Work function, density of states near the Fermi level and surface energy of films that contain copper, calculated

The table gives work function, density of states near the Fermi level and surface energy of 12 films that contain copper. These are calculated values, obtained with PBEsol in VASP 6.6.1.

```
crystal,crystal structure,film,work function (eV),DOS within 0.2 eV of the Fermi level (states/eV per atom),surface energy (J/m²)
Hf2Cu(001),I4/mmm,5.5 Å,3.91,2.27,2.68
ZrTaCu(100),I4mm,7.2 Å,3.91,1.07,2.25
ZrAlCu2(110),Heusler,4.4 Å,4.31,0.78,1.89
CoCuAg2(010),C2/m,5.4 Å,4.34,0.98,1.36
NiCu(110),C2/m,4.7 Å,4.45,1.34,2.46
Cu2AgSn(001),Cmcm,4.4 Å,4.49,0.51,0.98
Al3Cu4(100),C2/m,12.7 Å,4.50,0.29,1.53
Cu2Sb(100),P4/nmm,7.9 Å,4.76,0.37,1.00
Co3Cu(100),I4/mmm,5.2 Å,4.84,1.39,2.62
TlCu2S2(101),I4/mmm,3.6 Å,5.16,0.31,0.40
LiCu2F5(001),Cmcm,9.7 Å,7.45,0.27,0.28
CoCuO4(100),Cmmm,12.1 Å,7.49,0.75,0.93
```

Crystals with a higher surface energy mostly have a smaller work function. Compare Co3Cu(100) and CoCuAg2(010). Surface energy: 2.62 J/m² and 1.36 J/m². Work function: 4.84 eV and 4.34 eV. So Co3Cu(100) has the higher surface energy but the larger work function.